**Table of band gap, lattice parameter c and volume per atom for a set of crystals of space group P4/mbm that contain fluorine**

For this screening we calculated the band gap, lattice parameter c and volume per atom of 8 crystals of space group P4/mbm that contain fluorine using PBE as implemented in Quantum ESPRESSO, and the results are collected in the table. The mean atomic mass in the table is not a calculated result but follows directly from each formula.

\begin{tabular}{lrrrr}
\hline
crystal & band gap (eV) & c (Å) & volume per atom (Å³) & mean atomic mass (u) \\
\hline
RbAlF4 & 6.88 & 6.43 & 14.642 & 31 \\
RbScF4 & 6.11 & 6.80 & 17.864 & 34 \\
RbBF4 & 5.97 & 5.23 & 12.891 & 29 \\
K3TiF7 & 3.33 & 5.77 & 16.981 & 27 \\
Rb3TiF7 & 3.25 & 6.04 & 18.920 & 40 \\
RbTlF4 & 2.20 & 6.87 & 20.372 & 61 \\
Cs3NiF5 & 1.26 & 6.56 & 23.450 & 61 \\
Cs3CuF5 & 1.21 & 6.72 & 23.771 & 62 \\
\hline
\end{tabular}

Crystals with a higher mean atomic mass mostly have a larger lattice parameter c as well, though the trend is not strict. An exception to this trend shows up with Cs3NiF5 and RbScF4. Although Cs3NiF5 has the higher mean atomic mass of the two (61 u against 34 u), its lattice parameter c is smaller, at 6.56 Å against 6.80 Å.